### Calculated lattice parameter a, elastic constant C11, transverse speed of sound and entropy at 298 K of crystals with the zinc-blende structure

For each of 6 crystals with the zinc-blende structure, the table gives the lattice parameter a, elastic constant C11, transverse speed of sound and entropy at 298 K, computed with PET-OMAD-S using the UPET code.

| crystal | a (Å) | C11 (GPa) | transverse speed of sound (km/s) | entropy at 298 K (J/(K·mol of atoms)) |
|---|---|---|---|---|
| BAs | 4.778 | 243.32 | 4.543 | 16.58 |
| GaN | 4.499 | 260.45 | 4.049 | 16.75 |
| GaP | 5.438 | 119.00 | 3.294 | 27.15 |
| GaAs | 5.664 | 97.14 | 2.664 | 33.77 |
| ZnO | 4.552 | 169.11 | 2.593 | 22.87 |
| SiSn | 5.993 | 83.84 | 2.583 | 31.96 |

Where the lattice parameter a is larger, the elastic constant C11 is usually lower. One pair that breaks the pattern is BAs and ZnO. Although BAs has a larger lattice parameter a (4.778 Å, compared with 4.552 Å for ZnO), its elastic constant C11 is higher (243.32 GPa, compared with 169.11 GPa). The series GaN 260.45 GPa, GaP 119.00 GPa, GaAs 97.14 GPa shows the elastic constant C11 decreasing steadily as one element is swapped for the next one down its group.